## Calculated elastic constant C13, Poisson's ratio and lattice parameter c for crystals with the wurtzite structure

The table below gives the elastic constant C13, Poisson's ratio and lattice parameter c of 10 crystals with the wurtzite structure, as calculated with PET-MAD-S 1.6 in UPET.

| crystal | C13 (GPa) | Poisson's ratio | c (Å) |
|---|---|---|---|
| InSb | 24 | 0.2981 | 7.61 |
| ZnTe | 25 | 0.2811 | 7.09 |
| ZnSe | 35 | 0.2969 | 6.57 |
| MgS | 41 | 0.3468 | 6.47 |
| AlP | 37 | 0.2533 | 6.36 |
| GaP | 32 | 0.2385 | 6.34 |
| ZnS | 45 | 0.3086 | 6.24 |
| VN | 213 | 0.4181 | 5.37 |
| BP | 31 | 0.1422 | 5.30 |
| ZnO | 111 | 0.3732 | 5.21 |

- The Poisson's ratio ranges from 0.1422 for BP to 0.4181 for VN.
- Where the elastic constant C13 is higher, the Poisson's ratio is mostly higher too.
- An exception is seen with AlP and InSb: AlP has the higher elastic constant C13 (37 GPa against 24 GPa), yet its Poisson's ratio (0.2533) is lower than that of InSb (0.2981).
- A mean Poisson's ratio of 0.2113 is found for the 3 crystals that contain phosphorus, compared with 0.3318 for the rest.